**Distance to the site's neighbours and change in volume per atom across aluminium-doped crystals**

Here are 9 aluminium-doped crystals, each with its distance to the site's neighbours and change in volume per atom. The numbers come from calculations with SevenNet-0, run in SevenNet 0.13.0.

| crystal | crystal structure | defect | mean distance to neighbours (Å) | change in volume (%) |
|---|---|---|---|---|
| CaMgFeH6 | F-43m | Al-doped, cell of 36 atoms | 1.698 | 5.4 |
| LuOs3B2 | P6/mmm | Al-doped, cell of 36 atoms | 2.563 | 2.0 |
| SiGe9 | R3m | Al-doped, cell of 40 atoms | 2.490 | 0.7 |
| GaRu3 | P6_3/mmc | Al-doped, cell of 24 atoms | 2.681 | 0.1 |
| Ga4InSb5 | Cm | Al-doped, cell of 30 atoms | 2.704 | 0.0 |
| WN | WC type | Al-doped, cell of 36 atoms | 2.205 | −0.1 |
| Mg2Pt | I4/mcm | Al-doped, cell of 24 atoms | 2.592 | −0.9 |
| LaSc2RuO6 | R3 | Al-doped, cell of 40 atoms | 1.996 | −1.1 |
| YSc5N6 | P-3m1 | Al-doped, cell of 36 atoms | 2.186 | −1.4 |

Al-doped CaMgFeH6 has the largest change in volume per atom in the table. The smallest belongs to Al-doped YSc5N6. There is no clear link between the distance to the site's neighbours and the change in volume per atom in these crystals. Take Al-doped LuOs3B2 and Al-doped Mg2Pt. Their distance to the site's neighbours is almost equal, at 2.563 Å and 2.592 Å. Yet the change in volume per atom is 2.0 % for one and −0.9 % for the other.